Listed in the table are the bulk modulus and Young's modulus of 18 crystals that contain tin, computed with PBEsol using the unnamed code.

```
crystal,bulk modulus (GPa),Young's modulus (GPa)
SiSn3O8 (C2/m),206.0,270.60
Si2SnC3 (Cmc2_1),191.7,346.05
MoSiSn (P3_212),169.8,245.83
Cd2SnO4 (Pbam),149.1,128.72
NiCuSn (I4mm),137.8,89.90
IrSn2 (fluorite),128.6,100.04
CuAg2Sn (Pm),107.5,80.42
ScAuSn (half-Heusler),101.7,128.47
AuSnSb (P2_13),82.7,64.88
AuPdSn8 (C222),65.3,61.44
Si7Sn5 (P3m1),62.6,84.51
Li3Ag3Sn2 (Pmm2),62.1,76.52
SnSb (rock salt),59.3,73.92
GeSnO2 (P4mm),48.9,71.12
SiSn4 (R-3m),47.2,61.93
GeSn4 (R-3m),44.9,58.46
KSnSb (P6_3mc),22.9,33.83
Si6GeSnO16 (C2),13.4,49.31
```

The bulk modulus follows the Young's modulus fairly well here. In most pairs of crystals, the one with the higher Young's modulus also has the higher bulk modulus. Li3Ag3Sn2 and AuSnSb are an example that does not fit. Although the Young's modulus of Li3Ag3Sn2 is higher (76.52 GPa, versus 64.88 GPa for AuSnSb), its bulk modulus is lower (62.1 GPa, versus 82.7 GPa). The mean Young's modulus is 176.37 GPa for the 6 crystals that contain silicon and 80.64 GPa for all other crystals in the table.